**Point defects in crystals that contain selenium: maximum shift of a host atom and defect formation energy**

Listed: 18 point defects in crystals that contain selenium, with their maximum shift of a host atom and defect formation energy from PET-OMat-S calculations in UPET.

\begin{tabular}{lrrrr}
\hline
crystal & crystal structure & defect & max. shift of a host atom (Å) & defect formation energy (eV) \\
\hline
LiGdSe2 & R-3m & Gd-on-Li antisite, cell of 28 atoms & 0.10 & -1.0 \\
Zn3TeSeS & P3m1 & S-on-Se antisite, cell of 24 atoms & 0.12 & -0.1 \\
ZrHfSe2O2 & Pmm2 & H interstitial, cell of 25 atoms & 0.54 & -0.1 \\
MgGeSeS & R3m & Ge vacancy, cell of 27 atoms & 0.14 & 0.7 \\
ZnCuSe2 & R3m & Se-on-Cu antisite, cell of 28 atoms & 0.22 & 0.7 \\
Cd4HgTe3Se2 & Imm2 & Hg-on-Cd antisite (site 2 of 4), cell of 30 atoms & 0.04 & 0.7 \\
Hg4GeSnSe8 & C2 & Ge-on-Se antisite (site 1 of 4), cell of 28 atoms & 1.39 & 1.2 \\
Pb4SeS3 & Pm-3m & Se vacancy, cell of 31 atoms & 0.10 & 2.0 \\
Pb2TeSe & R-3m & Se vacancy, cell of 31 atoms & 0.19 & 2.1 \\
Ga2SeS2 & I4\_1md & S vacancy, cell of 39 atoms & 1.06 & 2.2 \\
PbSe & I4/mmm & Se vacancy, +1\% biaxial strain in the (001) plane, cell of 31 atoms & 0.03 & 2.3 \\
Cd4Te2SeS & P3m1 & Te vacancy (site 1 of 2), cell of 31 atoms & 0.84 & 2.3 \\
Ga2FeSe4 & P-42m & Se vacancy, cell of 27 atoms & 0.61 & 2.6 \\
Ga2Se3 & Cc & Ga interstitial, cell of 31 atoms & 1.05 & 2.8 \\
Zn2Cd2Se3S & Pm & Se vacancy (site 3 of 3), cell of 31 atoms & 1.07 & 3.0 \\
MgZnSeS & P3m1 & S vacancy, cell of 35 atoms & 0.78 & 3.6 \\
TaCu3Se4 & P-43m & Cu-on-Ta antisite, cell of 32 atoms & 0.06 & 4.1 \\
MgZnSe2 & P3m1 & Mg vacancy (site 3 of 3), cell of 35 atoms & 0.11 & 4.5 \\
\hline
\end{tabular}

Maximum shift of a host atom: maximum 1.39 Å (the Ge-on-Se antisite in Hg4GeSnSe8), minimum 0.03 Å (the Se vacancy in PbSe). The maximum shift of a host atom does not follow the defect formation energy in any clear way. The 3 crystals that contain gallium have a mean maximum shift of a host atom of 0.91 Å, the others one of 0.38 Å.